Table of density of states near the Fermi level and work function for films that contain antimony

Here are 11 films that contain antimony. For each I give the density of states near the Fermi level and work function as I calculated them at the r2SCAN+SOC level with the unnamed plane-wave code. The crystal structures I started from were relaxed with r2SCAN.

```
crystal          crystal structure    film  DOS within 0.2 eV of the Fermi level (states/eV per atom)  work function (eV)
SrCu2Sb2(110)               P4/nmm   4.5 Å                                                      0.379                 3.9
InAu3Sb2(110)               I4/mmm  11.2 Å                                                      0.438                 4.7
AuSnSb(001)                  P2_13  10.0 Å                                                      0.306                 4.5
La2SbTe3(100)               P4/nmm  11.1 Å                                                      0.451                 4.7
Sc2Sb(101)                  P4/nmm   3.7 Å                                                      1.739                 2.3
Zr6ZnSb2(10-10)              P-62m  13.2 Å                                                      0.930                 3.7
Nb2SbC(11-20)             P6_3/mmc   6.6 Å                                                      0.626                 4.1
Zr2Sb(100)                  I4/mmm  10.2 Å                                                      0.953                 3.6
Sb3Te2(10-11)                 R-3m  10.9 Å                                                      0.285                 4.8
In3SbTe2(100)                 Immm   6.5 Å                                                      0.507                 4.4
ThSbTe(100)                 P4/nmm   6.6 Å                                                      0.442                 3.7
```

Of all the crystals here, Sc2Sb(101) has the highest density of states near the Fermi level, 1.739 states/eV per atom, and Sb3Te2(10-11) the lowest density of states near the Fermi level, 0.285 states/eV per atom. As far as I can see, work function tends to drop as density of states near the Fermi level rises in this set. One case that goes against this is La2SbTe3(100) and SrCu2Sb2(110): La2SbTe3(100) has the higher density of states near the Fermi level of the two (0.451 states/eV per atom against 0.379 states/eV per atom), yet its work function of 4.7 eV is larger than the 3.9 eV of SrCu2Sb2(110). A further case is Nb2SbC(11-20) compared with ThSbTe(100). With 0.626 states/eV per atom against 0.442 states/eV per atom, Nb2SbC(11-20) has a higher density of states near the Fermi level, though its work function is larger, at 4.1 eV for Nb2SbC(11-20) and 3.7 eV for ThSbTe(100).